For 9 crystals that contain magnesium we calculated the volume per atom, density and formation energy with SevenNet-l3i5 in SevenNet 0.13.0, and the results are in the table below. The mean atomic mass in the table comes straight from the formula, not from the calculations.

| crystal | structure | volume per atom (Å³) | density (g/cm³) | formation energy (eV/atom) | mean atomic mass (u) |
|---|---|---|---|---|---|
| MgTi2O5 | Pmmn | 12.6 | 3.30 | -2.864 | 25.0 |
| Mg3Te2Se | P6_3mc | 31.8 | 3.54 | -0.988 | 67.8 |
| Mg3Zn3Se2S4 | Cm | 19.8 | 3.88 | -0.913 | 46.3 |
| MgSnO2 | P4/nmm | 15.7 | 4.62 | -1.773 | 43.8 |
| Mg2Hg3S5 | Imm2 | 25.5 | 5.28 | -0.630 | 81.1 |
| MgScAg2 | Heusler | 19.5 | 6.08 | -0.288 | 71.3 |
| LuMgAlO4 | I4mm | 11.2 | 6.17 | -2.437 | 41.5 |
| Mg2Hg2OF6 | Pmmn | 13.5 | 6.50 | -2.291 | 52.7 |
| MgPb2TeO6 | Fm-3m | 13.2 | 8.35 | -1.446 | 66.2 |

On the whole, the volume per atom and the formation energy go up together: a larger volume per atom tends to come with a higher formation energy. Mg3Te2Se and MgScAg2 go the other way. Although the volume per atom of Mg3Te2Se (31.8 Å³) is larger than that of MgScAg2 (19.5 Å³), the formation energy of Mg3Te2Se (-0.988 eV/atom) is lower than that of MgScAg2 (-0.288 eV/atom).

The largest volume per atom in the table belongs to Mg3Te2Se (31.8 Å³), the smallest volume per atom to LuMgAlO4 (11.2 Å³). Averaged over the 5 crystals that contain oxygen, the volume per atom is 13.2 Å³. For the rest it is 24.1 Å³.